Calculations with PBE in CP2K gave the band gaps shown here. The table contains 12 crystals that contain zinc. The crystal structures had been relaxed with PBEsol before these calculations. The mean atomic mass was taken from the formula, not from the calculations.

```
crystal,structure,band gap (eV),mean atomic mass (u)
MnZnTe2,Pmmm,0.00,93.88
SrZn2CO,P3m1,0.00,49.28
Zn2SeS,P-4m2,1.65,60.45
ZnSe,wurtzite,1.36,72.18
TiZn3NiSiO8,R3m,1.68,32.77
ZnAl2Pt,P-3m1,0.00,78.61
ZnRh2O4,spinel,0.91,47.89
ZrZnO3,R3c,3.81,40.92
MgZnGeO4,Imma,1.88,32.33
ZnAg2C4S4N4,C2/c,3.12,34.23
ZnPbPF,P4/nmm,0.22,80.64
Zn5TeSe4,I-4m2,1.07,77.04
```

Crystals with a higher mean atomic mass mostly have a smaller band gap. This is a tendency, and exceptions occur. Against the trend, the band gap of Zn5TeSe4 is larger than that of SrZn2CO, at 1.07 eV against 0.00 eV. This holds although the mean atomic mass of Zn5TeSe4 is higher, at 77.04 u against 49.28 u.

Calculations of this kind do not show whether all of these crystals can be made. Some of them exist only on paper.